Each row is one of 9 point defects in crystals that contain selenium. The columns give the maximum shift of a host atom and outward shift of the neighbours. These are calculated values (PBE+D3(BJ), the unnamed code).

| crystal | crystal structure | defect | max. shift of a host atom (Å) | mean outward shift of neighbours (Å) |
|---|---|---|---|---|
| TaMoSe4 | P-6m2 | Se vacancy (next to 3 Ta), cell of 23 atoms | 0.136 | -0.11 |
| TiPt3Se7S | Pm | S-on-Pt antisite (next to 2 S and 4 Se), cell of 24 atoms | 0.086 | 0.06 |
| Zr3Se4S2 | P-3m1 | Zr vacancy (next to 6 Se), cell of 35 atoms | 0.114 | -0.10 |
| GeSeS | P-3m1 | Se vacancy, cell of 53 atoms | 0.228 | 0.23 |
| Sn2SeS3 | P-3m1 | Se-on-Sn antisite (next to 4 S and 2 Se), cell of 36 atoms | 0.050 | -0.04 |
| Pd2Te2SeS | P3m1 | Se-on-Pd antisite (next to 6 Te), cell of 36 atoms | 0.188 | 0.15 |
| AuSe | C2/m | Se vacancy, cell of 35 atoms | 1.708 | -0.66 |
| VWSeS3 | P3m1 | Se vacancy, cell of 23 atoms | 0.074 | -0.05 |
| ZrHf3Se3S5 | Cm | Se vacancy (site 3 of 3), cell of 23 atoms | 0.114 | 0.05 |

The maximum shift of a host atom does not tell you much about the outward shift of the neighbours here. We see no clear trend. The Se vacancy in AuSe has the largest maximum shift of a host atom in the table, with 1.708 Å. The Se-on-Sn antisite in Sn2SeS3 has the smallest maximum shift of a host atom, with 0.050 Å.